The table below lists change in volume per atom and distance to the site's neighbours for 7 point defects in crystals that contain silicon, all calculated with SevenNet-l3i5 in SevenNet 0.13.0.

| crystal | crystal structure | defect | change in volume (%) | mean distance to neighbours (Å) |
|---|---|---|---|---|
| Si3Ge3N8 | P-6 | 12.5% C | 2.746 | 1.84 |
| Zr3Si3N8 | R3 | O-doped, cell of 28 atoms | -0.486 | 2.04 |
| TiPt3Si4 | Pm | Ga-doped, cell of 32 atoms | 0.810 | 2.70 |
| ZrPtSi | half-Heusler | Nb-doped, cell of 24 atoms | -1.027 | 2.56 |
| Co3NiSi8 | Cmmm | 6.25% Ge | 0.991 | 2.36 |
| Si4SnC5 | R3m | B-doped, cell of 30 atoms | 1.418 | 2.04 |
| ZrSi | Pnma | 25% W | -6.590 | 2.66 |

Roughly speaking, change in volume per atom runs against distance to the site's neighbours: a larger distance to the site's neighbours mostly goes with a smaller change in volume per atom. Compare Ga-doped TiPt3Si4 with Nb-doped ZrPtSi: distance to the site's neighbours is 2.70 Å and 2.56 Å, change in volume per atom is 0.810 % and -1.027 %. So Ga-doped TiPt3Si4 has the larger distance to the site's neighbours but the larger change in volume per atom. Of all crystals in the table, Ga-doped TiPt3Si4 has the largest distance to the site's neighbours (2.70 Å) and Si3Ge3N8 with 12.5% C the smallest distance to the site's neighbours (1.84 Å).